# Band gaps of crystals of three elements

The table holds calculated band gaps of 13 crystals of three elements. Method: PBE0@PBE. Program: GPAW 26.7.0. The structures used here come from a relaxation with PBE. That step came first. No calculation is needed for the mean atomic mass. The formula gives it.

| crystal | structure | mean atomic mass (u) | band gap (eV) |
|---|---|---|---|
| Cd2TeSe | P3m1 | 107.8 | 1.6 |
| Al5GaSb6 | P31m | 77.9 | 1.9 |
| CaBi2O4 | R3m | 74.6 | 3.1 |
| Rb3BrCl2 | P-3m1 | 67.9 | 6.4 |
| CdSnO3 | C2/m | 55.8 | 2.5 |
| TaSbO5 | Amm2 | 54.7 | 3.4 |
| LiBiO3 | R-3c | 52.8 | 2.2 |
| AlIn3O6 | R3 | 46.7 | 3.8 |
| ZnSnF6 | Pm | 37.3 | 4.7 |
| NaNbO3 | R3m | 32.8 | 4.9 |
| MgZnO2 | P-1 | 30.4 | 4.5 |
| SiGeO4 | I-4 | 27.5 | 7.3 |
| SiGeO4 | Pmmm | 27.5 | 5.3 |

Crystals with a higher mean atomic mass mostly have a smaller band gap. Rb3BrCl2 does not follow this. Its mean atomic mass is higher than that of AlIn3O6, 67.9 u against 46.7 u. Yet its band gap is larger: 6.4 eV against 3.8 eV.